Below you will find 8 point defects in crystals that contain fluorine, each with its gap between filled and empty levels and maximum shift of a host atom as calculated in VASP with PBE.

```
crystal	crystal structure	defect	gap between filled and empty levels (eV)	max. shift of a host atom (Å)
PbClF	P4/nmm	Pb vacancy, cell of 23 atoms	0.45	0.466
MgF2	P4_2/mnm	F vacancy, cell of 23 atoms	0.51	0.022
Cs2NaYF6	Fm-3m	Na interstitial, cell of 31 atoms	0.00	0.714
BaSrI2F2	Imma	Ba-on-Sr antisite, cell of 24 atoms	4.22	0.102
BaZnPF	P4/nmm	Li interstitial, cell of 33 atoms	0.00	0.452
Na3ZrF8	Cmcm	Na vacancy (site 2 of 2), cell of 23 atoms	0.00	1.893
AlGaF6	R-3	Ga interstitial, cell of 33 atoms	0.00	0.207
RhF3	R-3c	Rh vacancy, cell of 31 atoms	0.05	0.140
```

As a rough guide, the crystals whose maximum shift of a host atom is larger are mostly the ones whose gap between filled and empty levels is smaller. The tendency does not hold for the Pb vacancy in PbClF and the Ga interstitial in AlGaF6. Although the Pb vacancy in PbClF has a larger maximum shift of a host atom (0.466 Å against 0.207 Å), its gap between filled and empty levels (0.45 eV) is larger than that of the Ga interstitial in AlGaF6 (0.00 eV).